### Calculated minimum optical phonon frequency and formation energy of crystals of space group Cmmm

The minimum optical phonon frequency and formation energy in this table rest on calculations with PBE in the unnamed code and cover 14 crystals of space group Cmmm.

| crystal | min. optical phonon at Γ (cm⁻¹) | formation energy (eV/atom) |
|---|---|---|
| PbC3O8 | −615.71 | 0.0593 |
| VNCl | −416.57 | −0.5943 |
| ZrTiO4 | −215.85 | −3.1594 |
| Ba2SrTi3O9 | −212.81 | −3.1053 |
| Ba4Zr5SnO15 | −143.37 | −3.0879 |
| Ba4SrZr5O15 | −66.01 | −3.2748 |
| AlCu2Ag | −34.48 | −0.0686 |
| AgRe2 | 51.73 | 0.6365 |
| InAsO4 | 59.04 | −1.2097 |
| Ti2Sn3O10 | 62.46 | −2.1517 |
| HfNbO4 | 107.21 | −2.9065 |
| TiNbO4 | 117.39 | −2.7744 |
| ZrSiO4 | 143.95 | −2.7974 |
| Ti6CN5 | 223.39 | −1.5976 |

At 0.6365 eV/atom, the formation energy of AgRe2 is the highest in the table. The lowest formation energy belongs to Ba4SrZr5O15, with −3.2748 eV/atom. In these crystals, the formation energy does not follow the minimum optical phonon frequency in any clear way. Averaged over the 10 crystals that contain oxygen, the formation energy is −2.4408 eV/atom. The remaining crystals average −0.4060 eV/atom. The table lists imaginary frequencies as negative numbers. Any such entry means that the structure is unstable in this form.